**Computed lattice parameter a and density for crystals of space group Pmn2_1 that contain oxygen**

Listed below are the lattice parameter a and density of 13 crystals of space group Pmn2_1 that contain oxygen, as calculated with CHGNet 0.3.0 in the chgnet package. No calculation is required for the mean atomic mass, which is determined by the formula.

| crystal | a (Å) | density (g/cm³) | mean atomic mass (u) |
|---|---|---|---|
| HfSnO4 | 3.23 | 7.89 | 60.20 |
| WSnO5 | 3.86 | 6.22 | 54.65 |
| HfGeO4 | 3.08 | 7.78 | 52.52 |
| TaNbO5 | 3.89 | 5.84 | 50.55 |
| HfTiO4 | 3.94 | 4.48 | 48.39 |
| ZrSnO4 | 3.25 | 5.83 | 45.66 |
| TaVO5 | 3.80 | 5.51 | 44.56 |
| TiSnO4 | 3.11 | 5.50 | 38.43 |
| ZrGeO4 | 3.10 | 5.48 | 37.98 |
| SnSiO4 | 2.97 | 5.73 | 35.13 |
| Fe2OF3 | 3.15 | 4.19 | 30.78 |
| TiGeO4 | 2.93 | 4.99 | 30.75 |
| TiCrO4 | 2.96 | 3.99 | 27.31 |

Crystals with a larger lattice parameter a tend to have a higher mean atomic mass as well. One deviation is seen for HfTiO4 compared with HfSnO4: the lattice parameter a is larger for HfTiO4 (3.94 Å) than for HfSnO4 (3.23 Å), whereas the mean atomic mass of HfTiO4 (48.39 u) is lower than that of HfSnO4 (60.20 u). The lattice parameter a is largest for HfTiO4 (3.94 Å) and smallest for TiGeO4 (2.93 Å).